We calculated the lattice parameter a, formation energy and density of states near the Fermi level of 6 crystals of space group P4/mmm that contain aluminium with revPBE, using SIESTA. The results are summarized in the table.

| crystal | a (Å) | formation energy (eV/atom) | DOS within 0.2 eV of the Fermi level (states/eV per atom) |
|---|---|---|---|
| AlRuBi2O6 | 3.9127 | −1.2309 | 0.31 |
| Al2NiRh | 2.9720 | −0.8600 | 0.45 |
| Al2NiCu | 2.9382 | −0.4582 | 0.24 |
| LiAl | 3.0900 | −0.0839 | 0.28 |
| Al2Cu | 4.1635 | 0.0092 | 0.32 |
| TiAlBi2O6 | 3.9179 | −1.8861 | 0.30 |

At 0.0092 eV/atom, the formation energy of Al2Cu is the highest in the set. At the other end is TiAlBi2O6, with −1.8861 eV/atom. Across these entries, the formation energy and the lattice parameter a vary without an evident pattern between them.